## Computed values for crystals of two elements: density, mean nearest-neighbour distance and minimum direct gap

The table summarizes AM05 results from SIESTA 5.4.2 for the density, mean nearest-neighbour distance and minimum direct gap of 16 crystals of two elements.

| crystal | density (g/cm³) | mean nearest-neighbour distance (Å) | minimum direct gap (eV) |
|---|---|---|---|
| GeO2 (Fd-3m) | 2.69 | 1.7365 | 2.123 |
| GeO2 (Pbcn) | 6.12 | 1.8920 | 1.348 |
| Nb2O5 (I4/mmm) | 3.34 | 1.9082 | 0.855 |
| Ga2O3 (R3m) | 5.95 | 1.9565 | 1.757 |
| SnO2 (P6_222) | 3.67 | 1.9666 | 1.706 |
| AlN (rock salt) | 4.09 | 2.0270 | 5.696 |
| HfO2 (P4_2/nmc) | 10.65 | 2.0570 | 4.676 |
| SnC (P6_3mc) | 6.67 | 2.1938 | 1.017 |
| Sb2O3 (P-3m1) | 6.78 | 2.3014 | 0.691 |
| SiGe7 (P-43m) | 4.84 | 2.4469 | 0.164 |
| AlAs (wurtzite) | 3.63 | 2.4722 | 1.800 |
| GeS (R3m) | 4.37 | 2.5827 | 0.323 |
| CuI (wurtzite) | 5.77 | 2.6102 | 1.651 |
| KS (P-62m) | 1.92 | 2.6747 | 1.772 |
| SrTe (rock salt) | 4.87 | 3.3222 | 2.785 |
| CsBr (CsCl type) | 4.42 | 3.7319 | 4.451 |

For these crystals, the density and the minimum direct gap appear to vary independently of each other. The largest minimum direct gap in the table belongs to AlN (5.696 eV), and the smallest to SiGe7 (0.164 eV). With a density of 4.84 g/cm³ for SiGe7 and 4.87 g/cm³ for SrTe, the two are almost alike in this respect, but their minimum direct gap is quite different: 0.164 eV against 2.785 eV.